This memo reports the density and volume per atom of 10 crystals that contain germanium. All values were calculated with PBE using VASP.

```
crystal            density (g/cm³)  volume per atom (Å³)
Si4Ge (P3m1)                   2.1                  28.6
GeN (C222_1)                   5.1                  14.1
Ge3N (Fm-3m)                   6.3                  15.3
Tl2Cu2GeTe (R-3m)              8.5                  24.0
Fe3CoGe4 (R3)                  8.5                  12.6
Tb2GeO (R-3m)                  8.8                  19.2
OsGe3 (Im-3m)                  9.5                  17.8
Hf2RuGe3 (P4/mmm)             11.1                  16.9
W3Ge2 (P-3m1)                 13.5                  17.1
PtGe (CsCl type)              13.7                  16.2
```

No clear relation between density and volume per atom is apparent in this table. The density of a crystal is its mean atomic mass divided by its volume per atom. For mass in u and volume in Å³, a factor of 1.6605 converts the result to g/cm³. The volume per atom ranges from 12.6 Å³ for Fe3CoGe4 to 28.6 Å³ for Si4Ge.